The table below lists the mean nearest-neighbour distance and density of 12 crystals that contain oxygen, which I calculated with MACE-MPA-0 in MACE.

```
crystal,structure,mean nearest-neighbour distance (Å),density (g/cm³)
Si3GeO8,P-4m2,1.6249,2.2
TiO2,C2/m,1.8682,3.6
RbScSiO4,P6_3,1.8923,2.9
ZrHfTi2O8,C2,1.9483,5.1
TiSnO4,P-4m2,1.9694,5.7
TiCo2SnO6,R3,1.9918,5.6
Nb3WO8,P2/m,2.0309,6.6
ZrTi5O6,P-6,2.0317,5.5
NaLiO,P4/nmm,2.1468,2.4
ZrSn2Pb3O9,P-3m1,2.2123,8.4
Ba2InSbO6,R-3,2.2231,6.8
Sr2ScBiO6,P4/mmm,2.2258,5.9
```

The mean nearest-neighbour distance ranges from 1.6249 Å for Si3GeO8 to 2.2258 Å for Sr2ScBiO6. Sorting the table by density puts most crystals in a similar order by mean nearest-neighbour distance, so a higher density usually means a larger mean nearest-neighbour distance. I find that TiSnO4 and NaLiO break the tendency. TiSnO4 has the higher density (5.7 g/cm³ to 2.4 g/cm³), while its mean nearest-neighbour distance, 1.9694 Å, is smaller than that of NaLiO, 2.1468 Å.